Calculated minimum direct gaps of crystals of space group R3m

The minimum direct gaps of 10 crystals of space group R3m were computed at the r2SCAN+D3(BJ) level with VASP 6.6.1. The table below gives the results. The mean atomic mass column followed directly from each formula and was not calculated.

```
crystal      mean atomic mass (u)  minimum direct gap (eV)
MoO2                         42.6                      1.6
GaInTe2                     109.9                      0.6
Bi3SbTe6                    151.4                      0.6
AlGa3Sb4                     90.4                      0.6
Ca3AsPO8                     27.2                      5.4
InAlN2                       42.5                      1.3
BiSb3Te3Se3                 119.4                      0.2
GaAlAs2                      61.6                      1.4
BiSb3Se6                    104.8                      0.3
Sc3SbTe6                    102.2                      0.8
```

The largest minimum direct gap in the table belonged to Ca3AsPO8 (5.4 eV), the smallest to BiSb3Te3Se3 (0.2 eV). The mean atomic mass mostly fell as the minimum direct gap rose across the table. Bi3SbTe6 and BiSb3Se6 went against this tendency. Bi3SbTe6 had the larger minimum direct gap (0.6 eV against 0.3 eV), yet its mean atomic mass (151.4 u) was higher than that of BiSb3Se6 (104.8 u). The 5 crystals that contain antimony had a mean minimum direct gap of 0.5 eV. The others had a mean of 2.1 eV.